### Calculated volume per atom and density of crystals that contain platinum

Calculated values (PBE, VASP 6.6.1) of the volume per atom and density are tabulated for 14 crystals that contain platinum.

| crystal | structure | volume per atom (Å³) | density (g/cm³) |
|---|---|---|---|
| Al8PtRh2Ru | C2/m | 17.23 | 5.767 |
| CoPtF4 | Cmmm | 13.50 | 6.767 |
| CsPt2Se3 | R-3m | 30.04 | 7.002 |
| Zn4PtTe4Se | P4mm | 24.40 | 7.117 |
| Ni3PtSi2Ge2 | Pm | 13.79 | 8.617 |
| CoPtSi2 | Pmn2_1 | 13.58 | 9.483 |
| PtTe2 | C2/m | 25.86 | 9.638 |
| CoPtSi2 | P2_1 | 12.84 | 10.028 |
| CoPt3Si2Ge2 | Pm | 15.14 | 11.592 |
| DyLuPt2Bi2 | P-4m2 | 25.35 | 12.506 |
| Pt3IrSi4 | I4mm | 14.56 | 12.682 |
| Mn6CuPt5 | Pmmm | 14.83 | 12.774 |
| Ta12AlAgPt2 | P2/m | 17.62 | 15.883 |
| GaPt6Sn | P4/mmm | 16.01 | 17.616 |

No clear relation between the volume per atom and the density is seen in this table. Relation used: density = mean atomic mass / volume per atom. For mass in u and volume in Å³, a factor of 1.6605 converts the result to g/cm³. GaPt6Sn has the highest density (17.616 g/cm³) and Al8PtRh2Ru the lowest density (5.767 g/cm³).

It is not shown by these calculations that all of the crystals can be made. Some exist only on paper.